# Summary of density and mean nearest-neighbour distance for crystals that contain antimony

The table lists the density and mean nearest-neighbour distance of 8 crystals that contain antimony, calculated with PBEsol in VASP 6.6.1. Mean atomic masses were determined from the formulae and are not outputs of the calculations.

```
crystal,structure,density (g/cm³),mean nearest-neighbour distance (Å),mean atomic mass (u)
Ni3Sn2BiSb,Cm,9.6,2.5918,106.32
AuSbO2,R-3m,8.6,2.0844,87.68
FeSbS,P2_1/c,7.3,2.2925,69.89
In4SbN3,P-43m,6.7,2.2926,77.88
In3AuSb2Te2,P-4m2,6.4,2.7748,130.02
In5BiSb4,Imm2,6.0,2.8316,127.01
Ga3SbAs2,C222_1,5.4,2.4874,80.13
B3SbAsP,P3m1,5.0,2.0431,43.35
```

Of the crystals listed, In5BiSb4 has the largest mean nearest-neighbour distance, at 2.8316 Å, and B3SbAsP the smallest, at 2.0431 Å. A larger mean nearest-neighbour distance mostly goes with a higher mean atomic mass. One departure from this is found for In4SbN3 compared with AuSbO2. The mean nearest-neighbour distance is larger for In4SbN3 (2.2926 Å against 2.0844 Å), but the mean atomic mass is lower (77.88 u against 87.68 u).